Computed values of band gap on the k-point mesh and maximum atomic spin moment for crystals of space group P4bm

The table below lists the band gap on the k-point mesh and maximum atomic spin moment of 10 crystals of space group P4bm, as I calculated them with r2SCAN in VASP 6.6.1. The structures used here were relaxed beforehand with PBE+U. Gaps under 0.1 eV are given as zero. The mean atomic mass in the table is not a calculated result. It follows from the formula.

| crystal | gap on the k-point mesh (eV) | mean atomic mass (u) | max. spin moment of an atom (μB) |
|---|---|---|---|
| Na2V3O8 | 1.2 | 25.1 | 0.9 |
| K2V3O8 | 1.2 | 27.6 | 0.9 |
| V3In2O8 | 1.3 | 39.3 | 1.0 |
| Ba2CrSn2O8 | 0.1 | 53.2 | 2.0 |
| Li2MnN2O8 | 0.3 | 17.3 | 2.5 |
| Na2MnP2O8 | 1.0 | 22.4 | 2.5 |
| V2MnTl2O8 | 1.2 | 53.4 | 2.5 |
| Ca2MnGe2O8 | 1.8 | 31.4 | 2.6 |
| Sr2MnGe2O8 | 1.4 | 38.7 | 2.7 |
| V2Tl2FeO8 | 0.8 | 53.4 | 3.3 |

I see no clear relation between the band gap on the k-point mesh and the maximum atomic spin moment in this table. In this table the largest band gap on the k-point mesh belongs to Ca2MnGe2O8, with 1.8 eV, and the smallest band gap on the k-point mesh to Ba2CrSn2O8, with 0.1 eV.

Calculations of this kind do not show whether all of these crystals can be made, and some of them exist only on paper.